### Computed bulk modulus, lattice parameter a, longitudinal speed of sound and Debye temperature of crystals of space group Im-3

The table lists 9 crystals of space group Im-3. For each one it gives the bulk modulus, lattice parameter a, longitudinal speed of sound and Debye temperature. All values were calculated with MACE-MPA-0 in MACE. Calculations like these cannot tell whether every one of these crystals can actually be made. Some exist only on paper.

| crystal | bulk modulus (GPa) | a (Å) | longitudinal speed of sound (km/s) | elastic Debye temperature (K) |
|---|---|---|---|---|
| Hf4Hg3SnO12 | 173 | 8.118 | 5.0 | 341 |
| YOs4P12 | 197 | 8.086 | 6.6 | 493 |
| Hf4Cd3SnO12 | 175 | 8.062 | 5.7 | 429 |
| Zr4Zn3SnO12 | 172 | 7.949 | 6.7 | 481 |
| Hf4Zn3SnO12 | 190 | 7.867 | 6.0 | 449 |
| Mg3Hf4SnO12 | 186 | 7.852 | 6.4 | 512 |
| Hf4Cu3SnO12 | 194 | 7.808 | 6.1 | 468 |
| CaCu3Os4O12 | 218 | 7.538 | 5.6 | 371 |
| SrCu7O12 | 153 | 7.397 | 6.2 | 467 |

Does the Debye temperature follow the lattice parameter a here? Not in any clear way. On average, the lattice parameter a is 7.581 Å for the 3 crystals that contain copper, and 7.989 Å for the others. The series Hf4Zn3SnO12 7.867 Å, Hf4Cd3SnO12 8.062 Å, Hf4Hg3SnO12 8.118 Å swaps one element for the next one down its group. The lattice parameter a increases at each step. Hf4Hg3SnO12 has the largest lattice parameter a in the table, at 8.118 Å. SrCu7O12 has the smallest, at 7.397 Å.